The table below lists the shear modulus and maximum zone-centre phonon frequency without LO shift of 12 crystals that contain platinum, all calculated at the MACE-MPA-0 level with MACE.

```
crystal       structure  shear modulus (GPa)  max. phonon at Γ, no LO shift (cm⁻¹)
Al2CoPt            P3m1                50.50                                349.20
Co3PtGeS2          R-3m                36.60                                351.82
PtIrSiGe         Pmc2_1                72.41                                368.89
CoPt3Si8           Cmmm                30.69                                334.22
Pt4SbAs7             R3                63.28                                260.44
Pd3Pt3Sb2         I-4m2                31.95                                165.19
CoPtSiGe             Pm                73.82                                359.60
Fe2CuPtB4            Pm                65.34                                679.66
CdPtPb     half-Heusler                13.67                                 98.08
Ni4Cu5Pt         P4/mmm                44.43                                242.11
Cu6PtRh           P-6m2                47.53                                232.28
Cu5Pt              P2/m                54.11                                236.71
```

The maximum zone-centre phonon frequency without LO shift is highest for Fe2CuPtB4, with 679.66 cm⁻¹, and lowest for CdPtPb, with 98.08 cm⁻¹. There is a general tendency for the shear modulus to be higher in those crystals whose maximum zone-centre phonon frequency without LO shift is higher. Compare Co3PtGeS2 with Cu5Pt. With 351.82 cm⁻¹ against 236.71 cm⁻¹, Co3PtGeS2 has a higher maximum zone-centre phonon frequency without LO shift, yet its shear modulus of 36.60 GPa is lower than the 54.11 GPa of Cu5Pt. A similar departure is seen for CoPt3Si8 relative to Cu6PtRh: with a maximum zone-centre phonon frequency without LO shift of 334.22 cm⁻¹ against 232.28 cm⁻¹, CoPt3Si8 has the higher value, and yet its shear modulus is lower, 30.69 GPa compared with 47.53 GPa for Cu6PtRh.